## Table of density of states near the Fermi level and maximum shift of a host atom for point defects in crystals that contain osmium

We calculated the density of states near the Fermi level and maximum shift of a host atom of 8 point defects in crystals that contain osmium with PBE, using VASP, and the results are given below.

```
crystal    crystal structure                                                               defect  DOS within 0.4 eV of the Fermi level (states/eV per atom)  max. shift of a host atom (Å)
Li2PtOsO6                R-3                                         Pt vacancy, cell of 39 atoms                                                        0.3                           1.34
Li2IrOsO6                R-3                                         Ir vacancy, cell of 39 atoms                                                        0.5                           1.26
CsOs2O6                Fd-3m                                         Os vacancy, cell of 35 atoms                                                        0.5                           0.28
PtOsO4                  Cmmm                                         Pt vacancy, cell of 23 atoms                                                        0.5                           0.17
MgHfOs2C4               P4mm                            C vacancy (site 2 of 4), cell of 31 atoms                                                        0.4                           0.17
HfOs                    R-3m  Hf vacancy, +2% biaxial strain in the (111) plane, cell of 31 atoms                                                        0.3                           0.09
Nb3Os                  Pm-3n                                         Os vacancy, cell of 31 atoms                                                        0.8                           0.04
OsB2                    Pmmn                                     H interstitial, cell of 25 atoms                                                        0.2                           0.03
```

We saw no clear link between the maximum shift of a host atom and the density of states near the Fermi level of these crystals. The maximum shift of a host atom ranged from 0.03 Å for the H interstitial in OsB2 to 1.34 Å for the Pt vacancy in Li2PtOsO6.